The table lists the density of states near the Fermi level, volume per atom and elastic constant C13 of 11 crystals of space group R-3m, as calculated at the PBEsol level with VASP 6.6.1.

| crystal | DOS within 0.2 eV of the Fermi level (states/eV per atom) | volume per atom (Å³) | C13 (GPa) |
|---|---|---|---|
| Sc2AsS | 0.4 | 18.504 | 68.20 |
| V2O3 | 0.4 | 18.125 | 52.86 |
| AgInTe2 | 0.5 | 26.048 | 50.24 |
| Cd2TeS | 0.3 | 23.345 | 52.36 |
| V2GaC | 0.6 | 11.718 | 111.05 |
| Ta2Nb3 | 1.3 | 17.545 | 160.52 |
| MgAg | 0.3 | 18.092 | 39.96 |
| YHfN2 | 0.2 | 12.570 | 131.54 |
| Bi | 0.1 | 34.421 | 27.31 |
| LiIn3O2 | 0.5 | 19.305 | 47.29 |
| TlAgO2 | 0.3 | 16.140 | 85.95 |

Crystals with a larger volume per atom tend to have a lower elastic constant C13. Cd2TeS goes against this: its volume per atom is larger than that of MgAg (23.345 Å³ against 18.092 Å³), yet its elastic constant C13 is higher (52.36 GPa against 39.96 GPa). An exception is likewise recorded for Ta2Nb3 relative to V2GaC. The larger volume per atom belongs to Ta2Nb3, at 17.545 Å³ against 11.718 Å³, yet an elastic constant C13 of 160.52 GPa is obtained for Ta2Nb3, which is higher than the 111.05 GPa of V2GaC. Among the crystals listed, the elastic constant C13 is highest for Ta2Nb3, at 160.52 GPa, and lowest for Bi, at 27.31 GPa.